For 11 lead-doped crystals that contain nitrogen, we calculated the distance to the site's neighbours and substitution energy with PBEsol, using Quantum ESPRESSO. The results are collected in the table.

```
crystal    crystal structure                      defect  mean distance to neighbours (Å)  substitution energy (eV)
Zr4Ti4N5               P-4m2  Pb-doped, cell of 26 atoms                             2.70                       2.3
ZrHfN2                 P-6m2  Pb-doped, cell of 36 atoms                             2.48                       6.8
Al3Ga3PN5               P3m1  Pb-doped, cell of 36 atoms                             2.43                       4.7
ZrN                rock salt  Pb-doped, cell of 32 atoms                             2.41                       7.1
ZrTiN2                  R-3m  Pb-doped, cell of 28 atoms                             2.40                       8.0
AlIn2N3                 P3m1  Pb-doped, cell of 36 atoms                             2.36                       3.8
Sc3InN4               I4/mmm  Pb-doped, cell of 32 atoms                             2.35                       2.3
HfTi2N3               I4/mmm  Pb-doped, cell of 30 atoms                             2.35                       8.7
InN                 wurtzite  Pb-doped, cell of 36 atoms                             2.23                       1.7
AlGa2N3               Cmc2_1  Pb-doped, cell of 24 atoms                             2.21                       6.2
Ga2InN3               P6_3mc  Pb-doped, cell of 36 atoms                             2.20                       2.3
```

The distance to the site's neighbours ranges from 2.20 Å for Pb-doped Ga2InN3 to 2.70 Å for Pb-doped Zr4Ti4N5. The distance to the site's neighbours does not follow the substitution energy in any clear way here. Among the crystals in the table, 4 contain zirconium. Their mean distance to the site's neighbours is 2.50 Å, compared with 2.30 Å for all others. The defects are neutral, and their energies are given for atoms exchanged with the pure elements.